Listed below are 9 crystals that contain selenium together with their volume per atom, density and band gap. These values were obtained from calculations with LDA performed in GPAW. The column for the mean atomic mass was determined by the formula of each compound, not by the calculations.

```
crystal,structure,volume per atom (Å³),mean atomic mass (u),density (g/cm³),band gap (eV)
WMoTeSe3,P3m1,20.398,107.38,8.742,0.623
WMoSe4,Pmn2_1,19.765,99.28,8.341,0.000
Mo2Te2SeS,P3m1,20.652,93.02,7.479,0.376
RuSe2,Pnnm,17.590,86.34,8.150,0.602
SrSe,rock salt,28.849,83.30,4.794,1.942
MgZnCd2Se4,P3m1,25.134,78.80,5.206,0.919
Zn6TeSe5,R3,22.305,76.23,5.675,1.179
NbMoSe2S2,P3m1,18.660,68.49,6.094,0.000
Al2SeS,P-3m1,22.380,41.25,3.061,1.060
```

The density was highest for WMoTeSe3, at 8.742 g/cm³, and lowest for Al2SeS, at 3.061 g/cm³. In most cases, a higher mean atomic mass was accompanied by a higher density. An exception to this tendency was SrSe: its mean atomic mass was higher than that of NbMoSe2S2 (83.30 u against 68.49 u), yet its density was lower (4.794 g/cm³ against 6.094 g/cm³). Although its atoms were heavier, SrSe was the less dense of the two because they took up more room, with a volume per atom of 28.849 Å³ against 18.660 Å³ for NbMoSe2S2.